The following table gives the band gaps of 8 crystals that contain indium, as calculated in GPAW with PW91. All calculations used structures that had been relaxed beforehand with PBEsol. The mean atomic mass column follows from the chemical formula and does not depend on the calculations. Measured band gaps are usually larger than those calculated with PW91.

| crystal | structure | mean atomic mass (u) | band gap (eV) |
|---|---|---|---|
| YSc2Ga4InN8 | I-4m2 | 43 | 1.56 |
| Ga2InP3 | P3m1 | 58 | 0.80 |
| InGeSbSe4 | I-4m2 | 89 | 0.00 |
| InF3 | R-3c | 43 | 4.13 |
| GaInBiSb | R3m | 129 | 0.00 |
| Sc3InO6 | Cm | 35 | 3.61 |
| InN | wurtzite | 64 | 0.00 |
| InCuAu2 | P3m1 | 143 | 0.00 |

The band gap and the mean atomic mass mostly move in opposite directions. A crystal with a larger band gap usually has a lower mean atomic mass. Comparing InF3 with Sc3InO6 shows an exception. The band gap of InF3 is larger (4.13 eV against 3.61 eV), while its mean atomic mass is higher (43 u against 35 u).